Table of elastic constant C13 and shear modulus for crystals that contain aluminium

The table lists elastic constant C13 and shear modulus for 7 crystals that contain aluminium, calculated with AM05 in VASP 6.6.1.

```json
[
  {"crystal": "AlAgTe2", "structure": "P3m1", "C13 (GPa)": 38.89, "shear modulus (GPa)": 17.45},
  {"crystal": "Mg2AlCuSe4", "structure": "I-42m", "C13 (GPa)": 47.63, "shear modulus (GPa)": 20.35},
  {"crystal": "Al3SbAs2", "structure": "I-4m2", "C13 (GPa)": 47.12, "shear modulus (GPa)": 35.41},
  {"crystal": "AlCl3", "structure": "R-3c", "C13 (GPa)": 24.55, "shear modulus (GPa)": 32.66},
  {"crystal": "AlGa2As3", "structure": "I-4m2", "C13 (GPa)": 48.53, "shear modulus (GPa)": 42.35},
  {"crystal": "AlF3", "structure": "R-3c", "C13 (GPa)": 14.83, "shear modulus (GPa)": 53.18},
  {"crystal": "AlGa2Sb3", "structure": "I-4m2", "C13 (GPa)": 35.86, "shear modulus (GPa)": 30.84}
]
```

Across the table, shear modulus and elastic constant C13 vary without a clear relation. The highest shear modulus belongs to AlF3, at 53.18 GPa. The lowest shear modulus belongs to AlAgTe2, at 17.45 GPa.